Crystals that contain lanthanum, computed Fermi velocity and density

This table covers 11 crystals that contain lanthanum. The columns give Fermi velocity and density, calculated with SCAN in VASP.

| crystal | structure | mean Fermi velocity (×10⁵ m/s) | density (g/cm³) |
|---|---|---|---|
| Li3La | P4/mmm | 1.8 | 2.408 |
| Li2LaIn | Heusler | 4.1 | 4.988 |
| LaInAg2 | Heusler | 7.0 | 8.448 |
| LaO | rock salt | 7.4 | 7.614 |
| LaPd3 | Cu3Au type | 7.9 | 10.365 |
| LaS | rock salt | 7.5 | 5.600 |
| La2MgTl | Heusler | 2.2 | 6.817 |
| LaC2 | I4/mmm | 7.6 | 5.300 |
| LaAg | CsCl type | 5.9 | 7.509 |
| Li3La | Fm-3m | 2.4 | 2.506 |
| Li3La | Cu3Au type | 1.3 | 2.383 |

Crystals with a higher density mostly have a higher Fermi velocity as well. LaInAg2 and LaC2 break the trend. The density is higher for LaInAg2 (8.448 g/cm³) than for LaC2 (5.300 g/cm³). The Fermi velocity is lower for LaInAg2 (7.0 ×10⁵ m/s) than for LaC2 (7.6 ×10⁵ m/s).